We calculate the net spin moments per atom of 10 crystals that contain silicon. We use r2SCAN+rVV10 and run the calculations in VASP. The table below shows the results. We take the structures as relaxed with PBEsol. No calculation gives the mean atomic mass. We take it from the formula.

| crystal | structure | mean atomic mass (u) | net moment per atom (μB) |
|---|---|---|---|
| Fe6Si3SnPb2 | P3m1 | 79 | 0.997 |
| MnFeW2Si4 | Pmc2_1 | 74 | 0.424 |
| FeWSi2 | Amm2 | 74 | 0.336 |
| MnSi | P2_13 | 42 | 0.970 |
| Co2NiPtSi2Ge2 | Pmm2 | 72 | 0.130 |
| CeFeSi | P4/nmm | 75 | 0.122 |
| MnFeW2Si4 | Pmm2 | 74 | 0.442 |
| Fe6Si3Ge2Sn | P3m1 | 57 | 0.906 |
| CoRuSiGe | Pmn2_1 | 65 | 0.193 |
| VSiO4 | I4_1md | 24 | 0.167 |

Compare the net spin moment per atom with the mean atomic mass. No clear trend links them in this set. The net spin moment per atom of Fe6Si3SnPb2 is 0.997 μB. This is the largest value here. The smallest value belongs to CeFeSi, at 0.122 μB. These results say nothing about whether each crystal can be made. Some of the crystals exist only on paper.